Density, formation energy and mean nearest-neighbour distance of crystals that contain silicon

For 11 crystals that contain silicon, the table gives the density, formation energy and mean nearest-neighbour distance as obtained from MACE-MPA-0 calculations carried out with MACE.

| crystal | structure | density (g/cm³) | formation energy (eV/atom) | mean nearest-neighbour distance (Å) |
|---|---|---|---|---|
| ZrHfSi2O8 | I-4 | 6.22 | -3.2416 | 1.7490 |
| ZnSiP2 | P3m1 | 3.28 | -0.2137 | 2.2720 |
| TiTaSi2 | Pmc2_1 | 7.90 | -0.6239 | 2.4813 |
| Si3GeO8 | P-4m2 | 2.16 | -2.6443 | 1.6249 |
| WSiN2 | P3m1 | 9.60 | -0.5874 | 1.8516 |
| ZrSiO4 | P2_12_12 | 4.95 | -2.9474 | 1.8240 |
| CeIrSi3 | I4mm | 7.84 | -0.8426 | 2.5158 |
| SiGe5Sn4 | R3m | 5.22 | 0.0848 | 2.5749 |
| Ba2VSiS6 | P-3m1 | 4.02 | -1.2288 | 2.5418 |
| HfSi2 | Cmcm | 8.06 | -0.5862 | 2.5659 |
| Hf4SiGeSn2O16 | P-4m2 | 7.25 | -2.7647 | 1.8779 |

If the crystals are compared in pairs, the one with the larger mean nearest-neighbour distance mostly has the higher formation energy too. Ba2VSiS6 and ZnSiP2 go against this trend. Ba2VSiS6 has the larger mean nearest-neighbour distance of the two (2.5418 Å against 2.2720 Å), yet its formation energy, -1.2288 eV/atom, is lower than that of ZnSiP2, -0.2137 eV/atom. In mean nearest-neighbour distance, WSiN2 and ZrSiO4 hardly differ (1.8516 Å against 1.8240 Å). In formation energy, however, they are well apart, at -0.5874 eV/atom and -2.9474 eV/atom. Of the crystals listed, SiGe5Sn4 has the highest formation energy, 0.0848 eV/atom, and ZrHfSi2O8 the lowest, -3.2416 eV/atom. Taking the 4 crystals that contain oxygen as one group and the rest as another, the mean formation energy comes to -2.8995 eV/atom and -0.5711 eV/atom.